The numbers below are calculated, not measured. They give density, mean nearest-neighbour distance, maximum zone-centre phonon frequency without LO shift and minimum optical phonon frequency for 8 crystals of three elements, from SevenNet-0 runs in SevenNet.

| crystal | density (g/cm³) | mean nearest-neighbour distance (Å) | max. phonon at Γ, no LO shift (cm⁻¹) | min. optical phonon at Γ (cm⁻¹) |
|---|---|---|---|---|
| Ti3AlRu8 (R3m) | 8.825 | 2.66 | 415.8 | −72.99 |
| Al2PtIr (P4/mmm) | 12.881 | 2.63 | 388.3 | 37.41 |
| YTaO4 (Pmn2_1) | 4.096 | 1.96 | 939.9 | 20.62 |
| Co2NiW3 (P-3m1) | 15.174 | 2.50 | 257.3 | 56.33 |
| Zr3GeO8 (Cm) | 4.701 | 2.01 | 769.6 | −85.14 |
| TaW3N4 (Pmm2) | 15.607 | 2.14 | 512.1 | −32.87 |
| PdWGe (P-62m) | 13.196 | 2.49 | 273.1 | −80.94 |
| Hf2Si3N5 (I4/mmm) | 8.479 | 1.84 | 1104.7 | −431.56 |

For maximum zone-centre phonon frequency without LO shift, Hf2Si3N5 is at the top with 1104.7 cm⁻¹. Co2NiW3 is at the bottom with 257.3 cm⁻¹. There is a rough inverse trend. A higher maximum zone-centre phonon frequency without LO shift mostly comes with a smaller mean nearest-neighbour distance.

Ti3AlRu8 and Co2NiW3 go against this. Ti3AlRu8 has the higher maximum zone-centre phonon frequency without LO shift of the two (415.8 cm⁻¹ against 257.3 cm⁻¹), but its mean nearest-neighbour distance is larger: 2.66 Å against 2.50 Å. Group the crystals by whether they contain tungsten. The 3 that do have a mean maximum zone-centre phonon frequency without LO shift of 347.5 cm⁻¹. The others come to 723.7 cm⁻¹. In the phonon table, a negative frequency stands for an imaginary one. It means the structure is not stable in this form.